# Crystals that contain antimony: calculated Fermi velocity and volume per atom

In the table below are the Fermi velocity and volume per atom of 7 crystals that contain antimony. These values were not taken from elsewhere but calculated by us with PBE in VASP.

| crystal | structure | mean Fermi velocity (×10⁵ m/s) | volume per atom (Å³) |
|---|---|---|---|
| VGe2Sb | R3m | 2.4 | 20.359 |
| VNi2Sb | Heusler | 2.0 | 13.957 |
| CdCuSb | half-Heusler | 8.5 | 21.722 |
| Cr2SbAs | P-6m2 | 4.1 | 18.384 |
| Ga2SbN | P-4m2 | 6.1 | 19.622 |
| GaSb | Immm | 12.1 | 24.009 |
| CoNiSb2 | P4mm | 3.1 | 17.280 |

- The volume per atom ranges from 13.957 Å³ for VNi2Sb up to 24.009 Å³ for GaSb.
- As the Fermi velocity becomes higher, the volume per atom generally becomes larger as well, though a few crystals may depart from this pattern.
- The comparison between Cr2SbAs and VGe2Sb runs the other way. Although the Fermi velocity of Cr2SbAs is higher, at 4.1 ×10⁵ m/s against 2.4 ×10⁵ m/s, its volume per atom is smaller, at 18.384 Å³ against 20.359 Å³.